**Band gap, electron affinity and ionisation energy of single layers**

Below are the band gap, electron affinity and ionisation energy of 14 single layers. All values were calculated with PBE+D3 using SIESTA.

| crystal | band gap (eV) | electron affinity (eV) | ionisation energy (eV) |
|---|---|---|---|
| MgH2O2 | 4.0 | 0.55 | 4.6 |
| BaSnF4 | 4.4 | 1.00 | 5.4 |
| AlB3N4 | 4.4 | 1.34 | 5.7 |
| AlBN2 | 3.9 | 1.65 | 5.6 |
| Al3BN4 | 3.1 | 2.35 | 5.5 |
| MgCdBr4 | 3.6 | 3.45 | 7.0 |
| AlBP2 | 1.7 | 3.53 | 5.2 |
| MgCdCl4 | 4.3 | 3.54 | 7.9 |
| MgCdI4 | 2.4 | 3.75 | 6.1 |
| ZnGa2S4 | 1.3 | 3.84 | 5.1 |
| Sb2Te3 | 0.8 | 4.13 | 4.9 |
| ZnGa2Se4 | 0.5 | 4.20 | 4.7 |
| Sb2TeSe2 | 0.8 | 4.34 | 5.1 |
| In2S3 | 1.1 | 5.72 | 6.8 |

The electron affinity barely separates AlBP2 from MgCdCl4, at 3.53 eV and 3.54 eV, while the band gap does, at 1.7 eV and 4.3 eV. Where the electron affinity is larger, the band gap is usually smaller. Compare MgCdCl4 with Al3BN4. The electron affinity is larger for MgCdCl4 (3.54 eV against 2.35 eV), but the band gap of MgCdCl4 is larger (4.3 eV against 3.1 eV). If we take only the 3 crystals that contain nitrogen, their mean band gap is 3.8 eV, while the rest of the table averages 2.3 eV.